**Calculated change in volume per atom and distance to the site's neighbours of bismuth-doped crystals that contain tin**

For 13 bismuth-doped crystals that contain tin, the change in volume per atom and distance to the site's neighbours were calculated with PBEsol using GPAW 26.7.0. The results are collected in the following table.

```
crystal	crystal structure	defect	change in volume (%)	mean distance to neighbours (Å)
Ba2Sn	Pnma	Bi-doped, cell of 24 atoms	-0.673	3.7281
ZnCuAgSnTe4	I-4	Bi-doped, cell of 32 atoms	0.734	2.9656
Ge4SnTe3Se2	Cm	Bi-doped, cell of 30 atoms	1.035	2.9315
SiGe4Sn	P3m1	Bi-doped, cell of 24 atoms	3.458	2.7798
Si4Ge7Sn	P3m1	Bi-doped, cell of 36 atoms	2.173	2.7780
Cu2ZnSnSe4	I-4	Bi-doped, cell of 32 atoms	1.132	2.7517
Ge3SnSe8	P-4	Bi-doped, cell of 24 atoms	1.218	2.7474
SiGeSn2	R3m	Bi-doped, cell of 28 atoms	1.597	2.7423
Si2Ge9Sn	P3m1	Bi-doped, cell of 48 atoms	0.685	2.7016
Si2Sn	I-4m2	Bi-doped, cell of 30 atoms	0.735	2.6770
ZnCdCu4Sn2S8	P-42m	Bi-doped, cell of 32 atoms	1.369	2.6209
Si6SnC	R3m	Bi-doped, cell of 32 atoms	0.728	2.5507
SnGeSiC	R3m	Bi-doped, cell of 28 atoms	1.862	2.4652
```

Bi-doped Ba2Sn shows the largest distance to the site's neighbours, 3.7281 Å, whereas Bi-doped SnGeSiC shows the smallest, 2.4652 Å. The change in volume per atom and the distance to the site's neighbours do not appear to be related in any clear way here. Averaged over the 7 crystals that contain silicon, the distance to the site's neighbours is 2.6707 Å. For the others the average is 2.9575 Å.